The following values of densities of states near the Fermi level were calculated for 8 crystals of space group P3m1 with RPBE, using PySCF 2.15.1. The crystal structures had been relaxed beforehand with PBE. No calculation is involved in the mean atomic mass, which is determined by the formula.

\begin{tabular}{lrr}
\hline
crystal & DOS within 0.2 eV of the Fermi level (states/eV per atom) & mean atomic mass (u) \\
\hline
ReMo & 1.1 & 141.08 \\
Ge3Pb2C3 & 0.2 & 83.54 \\
Ge3Sn & 0.1 & 84.15 \\
HgSbSe2 & 0.6 & 120.07 \\
Ge3C & 0.2 & 57.48 \\
Si2Ge3C3 & 0.1 & 38.76 \\
YbMnReSb2 & 1.0 & 131.54 \\
Ge3Sn2C3 & 0.2 & 61.42 \\
\hline
\end{tabular}

Crystals with a higher density of states near the Fermi level tend to have a higher mean atomic mass. The tendency does not hold for Ge3C and Ge3Sn. The density of states near the Fermi level of Ge3C is higher, 0.2 states/eV per atom against 0.1 states/eV per atom, but its mean atomic mass, 57.48 u, is lower than that of Ge3Sn, 84.15 u. The 5 crystals that contain germanium have a mean density of states near the Fermi level of 0.2 states/eV per atom, the others one of 0.9 states/eV per atom.